The numbers in this table are calculated, not measured: mean nearest-neighbour distance, band gap and density for 8 crystals that contain hafnium, from PBE runs in CP2K 2026.2. For the mean atomic mass, the formula is all we need, so it isn't a result of the calculations.

```
crystal     structure  mean nearest-neighbour distance (Å)  mean atomic mass (u)  band gap (eV)  density (g/cm³)
ZrHf2W3N6          P3                                 2.09                    90           0.00           12.909
HfPd2PtGe2       P2/m                                 2.67                   122           0.00           12.098
HfRuN2         P4/mmm                                 2.21                    77           0.00           11.717
ZrHf3SiCN2         P1                                 2.19                    87           0.00           10.080
Hf2SN2           Immm                                 2.23                    83           2.19            8.362
La2Hf2O7        Fd-3m                                 2.16                    68           4.60            7.895
BaCaZrHfO6       Pmmm                                 2.24                    54           3.40            6.242
Sr3Zr2HfO9       Cmmm                                 2.24                    51           3.36            5.869
```

There is a general tendency for a higher density to come with a smaller band gap. Compare La2Hf2O7 with Sr3Zr2HfO9: density is 7.895 g/cm³ and 5.869 g/cm³, band gap is 4.60 eV and 3.36 eV. So La2Hf2O7 has the higher density but the larger band gap. Expect the PBE band gaps to be smaller than measured ones, as they usually are. Keep in mind that these calculations say nothing about whether every crystal here can actually be made. Some exist only on paper.